We ran PET-OMAD-S calculations in UPET on 7 crystals with the wurtzite structure, and what you see in the table are the resulting mean nearest-neighbour distance and c-axis lattice thermal conductivity at 300 K.

```
crystal  mean nearest-neighbour distance (Å)  c-axis lattice thermal conductivity at 300 K (W/(m K))
BeO                                    1.645                                                     344
SiC                                    1.884                                                     415
AlP                                    2.366                                                      69
CdS                                    2.522                                                      16
ZnTe                                   2.629                                                      19
CdSe                                   2.633                                                       9
CdTe                                   2.812                                                       6
```

If you sort by c-axis lattice thermal conductivity at 300 K, the mean nearest-neighbour distance mostly goes down, so a higher c-axis lattice thermal conductivity at 300 K tends to come with a smaller mean nearest-neighbour distance. Against the trend, SiC has a higher c-axis lattice thermal conductivity at 300 K than BeO, 415 W/(m K) against 344 W/(m K), and a mean nearest-neighbour distance that is larger, 1.884 Å against 1.645 Å.